Calculated Debye temperature, elastic constant C13 and effective hole mass for crystals of three elements

We calculated the Debye temperature, elastic constant C13 and effective hole mass of 13 crystals of three elements with PBEsol, using VASP, and the results are collected in the table.

| crystal | elastic Debye temperature (K) | C13 (GPa) | hole mass (mₑ) |
|---|---|---|---|
| RbLiS (P4/nmm) | 274.6 | 17.9 | 1.1 |
| Ga5AsP4 (I-4) | 410.1 | 57.9 | 0.2 |
| Al2SbP (R3m) | 362.2 | 35.6 | 0.2 |
| LuScO3 (P-3m1) | 353.1 | 121.3 | 0.8 |
| KLuS2 (R-3m) | 296.3 | 26.4 | 0.5 |
| LiSbTe2 (P-3m1) | 209.7 | 21.0 | 0.3 |
| Ga4InP5 (I-4) | 398.5 | 58.4 | 0.2 |
| Li6I3N (P-3m1) | 268.2 | 14.6 | 1.2 |
| Zn3HgSe4 (P-4m2) | 228.9 | 52.3 | 0.1 |
| La2SO2 (P-3m1) | 372.7 | 73.2 | 1.5 |
| Ga4InN5 (I-4) | 550.1 | 139.7 | 0.3 |
| YAl4N5 (I4/m) | 876.4 | 129.5 | 0.5 |
| ZnIn2S4 (P-42m) | 266.2 | 34.3 | 0.4 |

No crystal in the table exceeds La2SO2 in effective hole mass, which reaches 1.5 mₑ there, and none falls below Zn3HgSe4, at 0.1 mₑ. The effective hole mass and the elastic constant C13 do not appear to be connected in any evident way here. Grouping by whether they contain phosphorus, we find a mean effective hole mass of 0.2 mₑ for the 3 that do and 0.7 mₑ for those that do not.